### Computed mean nearest-neighbour distance, minimum optical phonon frequency and maximum zone-centre phonon frequency without LO shift for a set of crystals that contain lead

Listed below are 15 crystals that contain lead with their mean nearest-neighbour distance, minimum optical phonon frequency and maximum zone-centre phonon frequency without LO shift. All values were computed with MACE-MPA-0 using MACE.

| crystal | structure | mean nearest-neighbour distance (Å) | min. optical phonon at Γ (cm⁻¹) | max. phonon at Γ, no LO shift (cm⁻¹) |
|---|---|---|---|---|
| V4Ni4Si3Pb | P-43m | 2.39 | 96 | 321.8 |
| MnCo3Ge3Pb | R3 | 2.43 | 79 | 250.2 |
| PbTiO3 | Amm2 | 1.99 | 60 | 586.6 |
| Li2SnPb | Heusler | 3.05 | 54 | 248.3 |
| Si5Ge6Pb | Cm | 2.44 | 50 | 319.0 |
| Ge9Pb | R3m | 2.50 | 32 | 263.3 |
| GePb2C | Pmn2_1 | 2.41 | 32 | 398.3 |
| GePb | wurtzite | 2.74 | 29 | 161.5 |
| SrNb2PbO6 | P4/mmm | 2.21 | 24 | 534.8 |
| Zn2Pb3SeS4 | R3m | 2.55 | 22 | 329.6 |
| AgAuPb3 | C2 | 2.97 | 11 | 106.8 |
| CaRuPbO4 | I4mm | 2.10 | -62 | 627.9 |
| SrHfSnPbO6 | Pmmm | 2.23 | -141 | 762.7 |
| NaLaPb2O6 | I-42m | 2.26 | -161 | 635.0 |
| La2GePbO6 | I4/m | 2.07 | -187 | 646.4 |

The table shows a broad inverse relation between maximum zone-centre phonon frequency without LO shift and mean nearest-neighbour distance: a higher maximum zone-centre phonon frequency without LO shift usually accompanies a smaller mean nearest-neighbour distance. The trend does not hold for SrHfSnPbO6 relative to PbTiO3: maximum zone-centre phonon frequency without LO shift 762.7 cm⁻¹ against 586.6 cm⁻¹, mean nearest-neighbour distance 2.23 Å against 1.99 Å. The crystal with the higher maximum zone-centre phonon frequency without LO shift thus has the larger mean nearest-neighbour distance.

Zn2Pb3SeS4 and MnCo3Ge3Pb also depart from the tendency. Zn2Pb3SeS4 has the higher maximum zone-centre phonon frequency without LO shift (329.6 cm⁻¹ against 250.2 cm⁻¹), but its mean nearest-neighbour distance, 2.55 Å, is larger than that of MnCo3Ge3Pb, 2.43 Å. MnCo3Ge3Pb (maximum zone-centre phonon frequency without LO shift 250.2 cm⁻¹) and Li2SnPb (maximum zone-centre phonon frequency without LO shift 248.3 cm⁻¹) are nearly equal in maximum zone-centre phonon frequency without LO shift but not in mean nearest-neighbour distance, which is 2.43 Å for MnCo3Ge3Pb and 3.05 Å for Li2SnPb. The table reports imaginary phonon frequencies as negative values. A structure with at least one imaginary frequency is not stable in this form.